## Calculated minimum direct gap, volume per atom and formation energy of crystals of space group I-4m2

Here we compare 11 crystals of space group I-4m2 in terms of their minimum direct gap, volume per atom and formation energy. The values were computed with r2SCAN, using the unnamed code. Unlike the other columns, the mean atomic mass is not calculated but read off from the formula.

```
crystal      minimum direct gap (eV)  mean atomic mass (u)  volume per atom (Å³)  formation energy (eV/atom)
GaIn4As2P3                      0.69                 77.18                25.672                     -0.3864
CsNaPdI2Br4                     0.86                 92.86                34.831                     -1.0867
ScPbSe2I                        1.47                107.40                34.807                     -1.1392
Si4GeC5                         1.94                 24.50                10.636                     -0.2151
Be4CdTe5                        2.17                 78.65                24.883                     -0.4494
AlGa4N5                         2.58                 37.59                11.179                     -0.8383
MgZn4S5                         2.89                 44.61                20.162                     -1.1238
HfTiO4                          2.92                 48.39                12.704                     -3.5212
NaLaTa2O7                       3.10                 57.80                14.683                     -3.1794
HfTiSiSnO8                      3.20                 41.76                11.362                     -2.7915
HfSi2SnO8                       3.68                 40.11                10.698                     -2.8780
```

On the whole, the formation energy is lower in crystals whose minimum direct gap is larger, although not in every case. Compare AlGa4N5 with ScPbSe2I. Although AlGa4N5 has the larger minimum direct gap (2.58 eV versus 1.47 eV), its formation energy of -0.8383 eV/atom is higher than that of ScPbSe2I, which is -1.1392 eV/atom. In this set, no crystal exceeds HfSi2SnO8 in minimum direct gap (3.68 eV), and none falls below GaIn4As2P3 (0.69 eV). Not every crystal considered here need be one that can be made. Some exist only on paper, and calculations of this kind cannot settle the question.